Computed density and elastic constant C13 for crystals of two elements

Using tblite 0.8.0 with GFN1-xTB, the density and elastic constant C13 were computed for 6 crystals of two elements. The table below summarises the results.

```
crystal,structure,density (g/cm³),C13 (GPa)
AlAs,wurtzite,3.90,37.6
InP,wurtzite,4.53,43.2
Ge7Sn,P3m1,5.16,44.7
Ge3C,P6_3mc,5.14,58.3
Ru11W,R32,12.53,111.1
TaW6,I4/mmm,18.16,225.0
```

Of the crystals in the table, TaW6 had the highest density, at 18.16 g/cm³, and AlAs the lowest, at 3.90 g/cm³. On the whole, where the elastic constant C13 was higher, the density was higher too. This tendency did not hold for Ge3C and Ge7Sn. Although Ge3C had the higher elastic constant C13 (58.3 GPa against 44.7 GPa), its density of 5.14 g/cm³ was lower than the 5.16 g/cm³ of Ge7Sn.